We run MACE with MACE-MPA-0 on 13 crystals that contain calcium and report their calculated formation energy and density in the table. Unlike the other columns, the mean atomic mass depends only on the formula.

| crystal | mean atomic mass (u) | formation energy (eV/atom) | density (g/cm³) |
|---|---|---|---|
| Ca2Hg2TeC (P-6) | 103 | -0.027 | 7.131 |
| CaSi2 (P4_132) | 32 | -0.330 | 2.495 |
| Ca5Si3 (I4/mcm) | 36 | -0.490 | 2.193 |
| CaNiAgP2 (I-4m2) | 54 | -0.525 | 5.356 |
| CaGa2 (P6_3/mmc) | 60 | -0.531 | 4.689 |
| CaBi2 (Cmcm) | 153 | -0.557 | 7.935 |
| SrCaNi4As4 (C2/m) | 66 | -0.664 | 6.377 |
| Ca3SiS (P3m1) | 36 | -0.825 | 2.055 |
| CaAg2O2 (I4_1/amd) | 58 | -1.243 | 5.928 |
| CaTi4S8 (R-3m) | 38 | -1.491 | 2.941 |
| CaNb2PbO6 (P4mm) | 53 | -2.459 | 6.471 |
| BaCaYSbO6 (F-43m) | 48 | -2.734 | 5.371 |
| CaHfO3 (cubic perovskite) | 53 | -3.406 | 6.409 |

A higher mean atomic mass tends to go with a higher density in this set. An exception is CaGa2, whose mean atomic mass of 60 u is higher than that of CaNb2PbO6 (53 u), while its density, 4.689 g/cm³, is lower than that of CaNb2PbO6, 6.471 g/cm³.

CaGa2 has heavier atoms than CaNb2PbO6, yet it is less dense. Each atom occupies 21.189 Å³ on average, compared with 13.576 Å³ in CaNb2PbO6, and this accounts for the difference. Splitting the table, we find a mean density of 2.248 g/cm³ for the 3 crystals that contain silicon and of 5.861 g/cm³ for all others.